Calculations with LDA in VASP gave band gap and volume per atom for 10 crystals of space group Pmm2 that contain aluminium. The table collects the results. Mean atomic masses come from the chemical formula alone. With LDA, calculated band gaps usually fall short of experiment.

| crystal | band gap (eV) | volume per atom (Å³) | mean atomic mass (u) |
|---|---|---|---|
| ZrHf2Al | 0.0 | 19.70 | 118.8 |
| AlGaIn2P4 | 1.3 | 22.23 | 56.3 |
| AlGa3Sb4 | 0.4 | 28.04 | 90.4 |
| La2Al3In | 0.0 | 23.75 | 78.9 |
| Nb3AlNiMo3 | 0.0 | 15.14 | 81.5 |
| Nb3AlRhMo3 | 0.0 | 15.55 | 87.1 |
| Al3InN4 | 2.1 | 11.32 | 31.5 |
| Al3InAs4 | 1.2 | 23.61 | 61.9 |
| Al3InSb4 | 0.9 | 29.91 | 85.4 |
| Al3InP4 | 1.4 | 21.20 | 40.0 |

The table shows a tendency. As the mean atomic mass grows, the band gap mostly falls. Compare AlGa3Sb4 with La2Al3In. The mean atomic mass of AlGa3Sb4 is higher: 90.4 u against 78.9 u. The band gap of AlGa3Sb4 is larger: 0.4 eV against 0.0 eV. In the table, 6 crystals contain indium. Their mean band gap is 1.1 eV, against 0.1 eV for the rest.